Crystals that contain aluminium: longitudinal speed of sound, density and estimated Vickers hardness

Calculated values of longitudinal speed of sound, density and estimated Vickers hardness for 10 crystals that contain aluminium follow. Method: PET-OMAD-S. Program: UPET.

```
crystal        structure  longitudinal speed of sound (km/s)  density (g/cm³)  estimated Vickers hardness (GPa)
AlB2N3            Cmc2_1                                12.6            3.497                                30
Al3AsP2            I-4m2                                 6.8            2.839                                 6
Al2GaAsN2          I-4m2                                 6.7            4.444                                 8
Al2Ga2InP5          Imm2                                 6.0            3.620                                 6
Al3In3AsP5            Cm                                 5.4            3.915                                 5
Al2InAs2P           P3m1                                 5.2            4.082                                 5
AlGa3In8P12           P1                                 5.0            4.481                                 5
Al3Ga3Sb2As3P         Cm                                 4.9            4.530                                 5
AlIn5AsP5             P1                                 4.8            4.614                                 5
Al2GaInSb4         P-42m                                 4.1            4.982                                 4
```

The highest density belongs to Al2GaInSb4 (4.982 g/cm³), the lowest density to Al3AsP2 (2.839 g/cm³). As a rule, the density is lower where the longitudinal speed of sound is higher.

Al2GaAsN2 is an exception: its longitudinal speed of sound is higher than that of Al3In3AsP5 (6.7 km/s against 5.4 km/s), yet its density is higher (4.444 g/cm³ against 3.915 g/cm³). Al3AsP2 and Al2GaAsN2 are close in longitudinal speed of sound, at 6.8 km/s and 6.7 km/s, yet far apart in density, at 2.839 g/cm³ and 4.444 g/cm³.

Not all of these crystals need be makeable. Calculations of this kind do not decide that, and some exist only on paper.